### Table of densities for crystals of space group Amm2 that contain nitrogen

This exercise uses 13 crystals of space group Amm2 that contain nitrogen. Their densities come from calculations with PET-OMat-S in UPET. The mean atomic mass was worked out from the formula. It is not a result of the calculations.

```
crystal    mean atomic mass (u)  density (g/cm³)
TaW2N3                    98.44             15.4
Ta3CN2                    97.15             13.7
Ta2NbCN2                  82.47             11.6
Hf3VCN3                   80.06             11.8
Zr2TiTaN2                 73.21              8.3
TaNb4CN4                  62.06              9.2
ZrHfTiCN2                 59.60              8.6
V2WCN2                    54.29              9.6
Ga4PN3                    43.99              5.3
Al3GaAsN3                 33.45              4.1
Al3InN4                   31.47              4.4
Al4PN3                    22.62              2.9
B4PN3                     14.53              3.3
```

Crystals with a higher density mostly have a higher mean atomic mass as well. Compare V2WCN2 and Zr2TiTaN2. The density is higher for V2WCN2, 9.6 g/cm³ against 8.3 g/cm³. Still, the mean atomic mass of V2WCN2 is lower, 54.29 u against 73.21 u. Zr2TiTaN2 has heavier atoms than V2WCN2, yet it is less dense. The reason is the volume per atom, which is 14.574 Å³ for Zr2TiTaN2 and 9.395 Å³ for V2WCN2. Since density is mean atomic mass divided by this volume, the extra room decides the result. Consider B4PN3 3.3 g/cm³, Al4PN3 2.9 g/cm³, Ga4PN3 5.3 g/cm³. Only one element is replaced, each time by the next one down the group. The density neither rises nor falls all the way.

These calculations do not show whether all of these crystals can be made. Some exist only on paper.